Here we look at 12 films that contain aluminium. For each one, the table gives the surface energy and mean nearest-neighbour distance as calculated with PET-OMat-S using UPET.

```
crystal            crystal structure    film  surface energy (J/m²)  mean nearest-neighbour distance (Å)
Al5Ni2Cu3(010)                    Cm   4.0 Å                    1.5                               2.4195
Na3AlGeSe(010)                  Ima2  20.6 Å                    0.2                               2.7724
Al2GaSb2As(11-20)               P3m1   8.6 Å                    0.5                               2.5695
YAl2N3(110)                   Cmc2_1  10.0 Å                    1.6                               1.9315
AlGa2SbAs2(11-20)               P3m1   6.3 Å                    0.5                               2.5101
Ta2NbAl9(100)                   C2/m  13.6 Å                    1.6                               2.6983
InAlSb2(11-20)                  P3m1   8.9 Å                    0.4                               2.7280
AlGaSbP(11-20)                  P3m1   6.1 Å                    0.4                               2.4358
Ti4Al2CN(10-10)                P-3m1  13.0 Å                    2.4                               2.2527
AlGaO3(11-20)                    R3c   4.9 Å                    1.5                               1.8466
TiAlCo2(110)                  P4/mmm   4.2 Å                    1.9                               2.4179
Al2GaIn2Sb5(100)                Imm2   4.5 Å                    0.4                               2.6914
```

- One trend stands out: when the mean nearest-neighbour distance is larger, the surface energy is in most cases lower.
- Exceptions do occur, such as Ta2NbAl9(100) compared with AlGaSbP(11-20). With 2.6983 Å against 2.4358 Å, Ta2NbAl9(100) has the larger mean nearest-neighbour distance, but its surface energy (1.6 J/m²) is higher than that of AlGaSbP(11-20) (0.4 J/m²).
- A second exception appears when we compare TiAlCo2(110) with AlGaO3(11-20). Of the two, TiAlCo2(110) has the larger mean nearest-neighbour distance (2.4179 Å against 1.8466 Å), yet its surface energy is higher than that of AlGaO3(11-20) (1.9 J/m² against 1.5 J/m²).
- A quick scan shows that the mean nearest-neighbour distance ranges from 1.8466 Å for AlGaO3(11-20) up to 2.7724 Å for Na3AlGeSe(010).